### Crystals that contain scandium, with longitudinal speed of sound and transverse speed of sound

For each of 16 crystals that contain scandium, longitudinal speed of sound and transverse speed of sound are given. These were obtained with MACE-MPA-0, run in MACE.

```
crystal              longitudinal speed of sound (km/s)  transverse speed of sound (km/s)
ScInN2 (Pmm2)                                      6.96                               4.1
Y2ScIn2N5 (Immm)                                   6.74                               4.0
Sc2TiGeO7 (Cm)                                     7.46                               3.7
ScGa2InO6 (P-3m1)                                  6.88                               3.6
Sc2TiInO6 (R3)                                     7.03                               3.6
Sc2AlGa3PN5 (P3)                                   6.19                               3.3
Sc3BiO6 (R-3)                                      6.10                               3.1
ScZrGa2 (Pmmm)                                     5.09                               2.9
ScSbO3 (R3m)                                       5.35                               2.8
ScNi4Pt (Cmmm)                                     5.28                               2.8
ScCrGa2 (P4/mmm)                                   4.67                               2.6
Sc5FeSb3 (P6_3/mcm)                                4.46                               2.5
ScGaInAs3 (I4mm)                                   4.18                               2.4
ScPt3 (Cu3Au type)                                 4.35                               2.3
LaScRu2O6 (R3)                                     5.41                               2.3
ScPd (CsCl type)                                   4.56                               2.2
```

The highest transverse speed of sound is found for ScInN2 (4.1 km/s), the lowest for ScPd (2.2 km/s). Where the longitudinal speed of sound is higher, the transverse speed of sound is usually higher as well. Against this trend, the transverse speed of sound of LaScRu2O6 (2.3 km/s) is lower than that of ScCrGa2 (2.6 km/s), even though the longitudinal speed of sound of LaScRu2O6 (5.41 km/s) is higher than that of ScCrGa2 (4.67 km/s). Averaged over the 3 crystals that contain nitrogen, the transverse speed of sound is 3.8 km/s. Over the remaining crystals it is 2.8 km/s.